This covers 16 crystals of space group R-3m. The minimum direct gap, mean nearest-neighbour distance and density in the table were all obtained from PBE+D3(BJ) calculations in SIESTA 5.4.2.

```json
[
  {"crystal": "LiGaF4", "minimum direct gap (eV)": 4.60, "mean nearest-neighbour distance (Å)": 1.9993, "density (g/cm³)": 4.1},
  {"crystal": "CsRbH2", "minimum direct gap (eV)": 2.54, "mean nearest-neighbour distance (Å)": 3.0471, "density (g/cm³)": 3.1},
  {"crystal": "MgGeN2", "minimum direct gap (eV)": 2.57, "mean nearest-neighbour distance (Å)": 2.0998, "density (g/cm³)": 5.4},
  {"crystal": "Na2BrCl", "minimum direct gap (eV)": 4.45, "mean nearest-neighbour distance (Å)": 2.8548, "density (g/cm³)": 2.8},
  {"crystal": "RbLaCl4", "minimum direct gap (eV)": 4.06, "mean nearest-neighbour distance (Å)": 2.9254, "density (g/cm³)": 3.3},
  {"crystal": "Ag2BrCl", "minimum direct gap (eV)": 0.99, "mean nearest-neighbour distance (Å)": 2.8052, "density (g/cm³)": 6.1},
  {"crystal": "Ba2SO", "minimum direct gap (eV)": 2.21, "mean nearest-neighbour distance (Å)": 2.9184, "density (g/cm³)": 5.1},
  {"crystal": "LiAgCl2", "minimum direct gap (eV)": 3.15, "mean nearest-neighbour distance (Å)": 2.6096, "density (g/cm³)": 4.1},
  {"crystal": "ZnBi2Se4", "minimum direct gap (eV)": 0.23, "mean nearest-neighbour distance (Å)": 2.7996, "density (g/cm³)": 7.4},
  {"crystal": "ZnSiN2", "minimum direct gap (eV)": 3.01, "mean nearest-neighbour distance (Å)": 1.9919, "density (g/cm³)": 5.9},
  {"crystal": "AgBiO2", "minimum direct gap (eV)": 2.00, "mean nearest-neighbour distance (Å)": 2.1625, "density (g/cm³)": 7.7},
  {"crystal": "ZnSnN2", "minimum direct gap (eV)": 0.64, "mean nearest-neighbour distance (Å)": 2.2482, "density (g/cm³)": 7.7},
  {"crystal": "InCuO2", "minimum direct gap (eV)": 0.56, "mean nearest-neighbour distance (Å)": 1.9397, "density (g/cm³)": 6.2},
  {"crystal": "LiAlF4", "minimum direct gap (eV)": 6.84, "mean nearest-neighbour distance (Å)": 1.9549, "density (g/cm³)": 3.2},
  {"crystal": "ZnCl2", "minimum direct gap (eV)": 4.62, "mean nearest-neighbour distance (Å)": 2.4796, "density (g/cm³)": 3.6},
  {"crystal": "Al4C3", "minimum direct gap (eV)": 1.96, "mean nearest-neighbour distance (Å)": 1.9663, "density (g/cm³)": 3.0}
]
```

I don't see any clear relation between the mean nearest-neighbour distance and the density in this table.